Table of substitution energy and distance to the site's neighbours for iodine-doped crystals

Listed here are 9 iodine-doped crystals with their substitution energy and distance to the site's neighbours. These are calculated values, obtained with PET-OMat-S in UPET 0.3.1, not measurements.

| crystal | crystal structure | defect | substitution energy (eV) | mean distance to neighbours (Å) |
|---|---|---|---|---|
| GaCuSeS | Cc | I-doped, +0.75% biaxial strain in the (001) plane, cell of 32 atoms | 1.42 | 2.759 |
| PdSe2 | Pa-3 | I-doped, cell of 24 atoms | 0.81 | 2.833 |
| Li2BrCl | Imma | I-doped, cell of 32 atoms | 0.96 | 2.838 |
| LiPSe2 | Cc | I-doped, +2.4% biaxial strain in the (100) plane, cell of 32 atoms | 0.61 | 2.937 |
| Cd4Hg2Se5S | P3m1 | I-doped, cell of 36 atoms | 0.31 | 3.083 |
| NaSc2AgTe4 | P4/mmm | I-doped, cell of 32 atoms | 0.28 | 3.151 |
| GeSb2Te4 | R3m | I-doped, cell of 28 atoms | 0.08 | 3.216 |
| BiSb3Te6 | – | I-doped, sheet, cell of 20 atoms | −0.09 | 3.240 |
| SrTe | rock salt | I-doped, cell of 32 atoms | 0.46 | 3.480 |

As a rule, crystals with a larger distance to the site's neighbours have a lower substitution energy, though the tendency is not strict. One exception is I-doped SrTe. Its distance to the site's neighbours is larger than that of I-doped NaSc2AgTe4 (3.480 Å against 3.151 Å), yet its substitution energy is higher (0.46 eV against 0.28 eV).

These energies describe neutral defects, where atoms are exchanged with the pure elements.